Calculated mean nearest-neighbour distance and density for crystals that contain carbon

For 15 crystals that contain carbon, the mean nearest-neighbour distance and density were calculated with MACE-MPA-0 in MACE 0.3.16 and are given in the table. The mean atomic mass column follows directly from the formula, not from the calculations.

```
crystal             mean nearest-neighbour distance (Å)  density (g/cm³)  mean atomic mass (u)
MgC2 (I4/mmm)                                     1.574              2.2                  16.1
CO2 (C2)                                          1.399              2.5                  14.7
Si20SnC3 (P3m1)                                   2.195              2.7                  29.9
SiC (Pmma)                                        1.838              3.1                  20.0
TiSiC2 (Cm)                                       1.920              3.5                  25.0
Si6SnC5 (Pmm2)                                    1.970              3.9                  28.9
Ge2SnC3 (Imm2)                                    2.015              6.2                  50.0
TiMoC2 (R-3m)                                     2.168              6.8                  42.0
CeMo2Si2C (P4/mmm)                                2.305              6.9                  66.7
Zr4CN3 (Cmmm)                                     2.305              7.0                  52.4
CrMo2CN2 (Imm2)                                   2.069              8.0                  47.3
Ti2Ta2NbC5 (R3m)                                  2.201              9.4                  61.1
HfTiCN (R3m)                                      2.200              9.5                  63.1
AlW6SiC4 (P-6m2)                                  2.223             13.9                 100.5
Ta4C3 (R-3m)                                      2.192             14.6                 108.5
```

A tendency is seen for the mean nearest-neighbour distance to be larger in crystals whose mean atomic mass is higher. Ta4C3 does not follow this tendency. Compared with Zr4CN3, it has the higher mean atomic mass (108.5 u against 52.4 u), but the smaller mean nearest-neighbour distance (2.192 Å against 2.305 Å).